## Table of work function and density of states near the Fermi level: films that contain copper

For 6 films that contain copper, GPAW calculations at the r2SCAN+D3(BJ) level give the work function and density of states near the Fermi level shown below. The structures used here were relaxed with PBEsol in advance.

```
crystal,crystal structure,film,work function (eV),DOS within 0.2 eV of the Fermi level (states/eV per atom)
CuSn(001),–,"7 Å, Sn at the surface",3.81,0.3
Al5Cu7Sn2(11-20),–,"10 Å, Sn at the surface",4.42,0.2
CuF2(010),P2_1/c,9.3 Å,7.36,0.7
Cu3Se2(100),P-42_1m,9.4 Å,5.64,0.7
Al2Cu(001),Immm,12.4 Å,4.08,0.3
AlCu(001),–,"7 Å, Al at the surface",4.50,0.5
```

A higher density of states near the Fermi level tends to go with a larger work function. CuSn(001) and Al5Cu7Sn2(11-20) break the pattern. The density of states near the Fermi level of CuSn(001) is higher (0.3 states/eV per atom against 0.2 states/eV per atom), but its work function is smaller (3.81 eV against 4.42 eV). For the 3 crystals that contain aluminium, the mean density of states near the Fermi level comes to 0.3 states/eV per atom. The remaining crystals give 0.6 states/eV per atom.